## Calculated outward shift of the neighbours, maximum shift of a host atom and defect formation energy for point defects in crystals that contain lithium

Listed here are 12 point defects in crystals that contain lithium together with their outward shift of the neighbours, maximum shift of a host atom and defect formation energy. The values were computed with PET-MAD-S 1.6 in UPET 0.3.1.

```
crystal     crystal structure                                                                               defect  mean outward shift of neighbours (Å)  max. shift of a host atom (Å)  defect formation energy (eV)
LiTa2S4                     –                                                  Ta vacancy, sheet, cell of 27 atoms                                 0.040                            0.2                          4.94
Li2IrOsO6                 R-3                                                         Ir vacancy, cell of 39 atoms                                 0.159                            1.3                          1.73
LiCu3                  I4/mmm  Cu vacancy (site 2 of 2), −0.5% biaxial strain in the (110) plane, cell of 31 atoms                                -0.012                            0.2                          1.08
LiZn2Au               Heusler                                                  Au-on-Zn antisite, cell of 32 atoms                                 0.045                            0.1                          0.13
Li2InAg                 F-43m                                                         Ag vacancy, cell of 31 atoms                                -0.038                            0.1                          0.95
LiPt                CsCl type                                                         Li vacancy, cell of 31 atoms                                -0.067                            0.1                          0.91
LiTiS2                  P-3m1                                                          S vacancy, cell of 35 atoms                                 0.260                            0.4                          3.48
LiMg14Sn                 Amm2                                    Li-on-Mg antisite (site 7 of 7), cell of 32 atoms                                -0.013                            0.0                         -0.07
LiPd                  WC type                                                         Li vacancy, cell of 35 atoms                                -0.048                            0.1                          1.36
LiAg3O2                  Ibam                                           Ag vacancy (4-fold site), cell of 23 atoms                                 0.336                            0.3                          1.03
Li4In2CdPd                R3m                                    Cd-on-Li antisite (site 2 of 4), cell of 32 atoms                                 0.023                            0.1                          0.20
LiAgIr2O6                  R3                                                         Li vacancy, cell of 39 atoms                                 0.109                            0.1                          3.70
```

The largest outward shift of the neighbours in the table is that of the Ag vacancy in LiAg3O2, at 0.336 Å, and the smallest is that of the Li vacancy in LiPt, at -0.067 Å. In general, the outward shift of the neighbours is larger where the maximum shift of a host atom is larger. Against the tendency, the Cu vacancy in LiCu3 shows a larger maximum shift of a host atom than the Li vacancy in LiAgIr2O6 (0.2 Å against 0.1 Å) together with a smaller outward shift of the neighbours (-0.012 Å against 0.109 Å). The Li vacancy in LiPt and the Li-on-Mg antisite in LiMg14Sn form a further pair that does not follow the tendency. For the Li vacancy in LiPt the maximum shift of a host atom is 0.1 Å and for the Li-on-Mg antisite in LiMg14Sn it is 0.0 Å, so the maximum shift of a host atom of the Li vacancy in LiPt is larger. The outward shift of the neighbours of the Li vacancy in LiPt, -0.067 Å, is still smaller than that of the Li-on-Mg antisite in LiMg14Sn, -0.013 Å. Of the crystals listed, 3 contain oxygen. Their mean outward shift of the neighbours is 0.201 Å, while that of the others is 0.021 Å. Energies are stated for neutral defects, where atoms are exchanged with the pure elements.